Crystals of space group P4/nmm that contain fluorine and their lattice parameter c and minimum optical phonon frequency

For 17 crystals of space group P4/nmm that contain fluorine, lattice parameter c and minimum optical phonon frequency were calculated with UPET at the PET-OMAD-S level, and the results are collected below. Unlike the other columns, the mean atomic mass comes from the formula and not from the calculations.

| crystal | mean atomic mass (u) | c (Å) | min. optical phonon at Γ (cm⁻¹) |
|---|---|---|---|
| CaAgTeF | 74 | 9.52 | 54.0 |
| BaAgTeF | 98 | 9.50 | 34.0 |
| SrAgTeF | 86 | 9.50 | 52.8 |
| BaZnAsF | 74 | 9.44 | 68.5 |
| SrZnSbF | 73 | 9.30 | 53.0 |
| BaAgSF | 74 | 9.20 | 47.2 |
| PbIF | 118 | 9.17 | 38.2 |
| CaZnSbF | 62 | 9.15 | 66.1 |
| BaAuSF | 96 | 9.13 | -100.5 |
| SrCuSeF | 62 | 8.71 | 52.3 |
| CaZnAsF | 50 | 8.68 | 80.1 |
| BaIF | 94 | 7.90 | 60.4 |
| PbBrF | 102 | 7.56 | 42.2 |
| BaBrF | 79 | 7.39 | 70.8 |
| PbClF | 87 | 7.19 | 45.3 |
| BaClF | 64 | 7.19 | 77.4 |
| CaClF | 32 | 6.76 | 140.8 |

Crystals with a higher mean atomic mass mostly have a lower minimum optical phonon frequency, though not in every case. The trend does not hold for BaBrF and SrCuSeF. Although BaBrF has the higher mean atomic mass (79 u against 62 u), its minimum optical phonon frequency is higher: 70.8 cm⁻¹ against 52.3 cm⁻¹. For the rest of the table the mean minimum optical phonon frequency is 44.2 cm⁻¹, whereas the 3 crystals that contain chlorine average 87.8 cm⁻¹.

Negative values in the phonon frequency table are imaginary frequencies written with a minus sign. A structure with such a frequency is not stable in this form.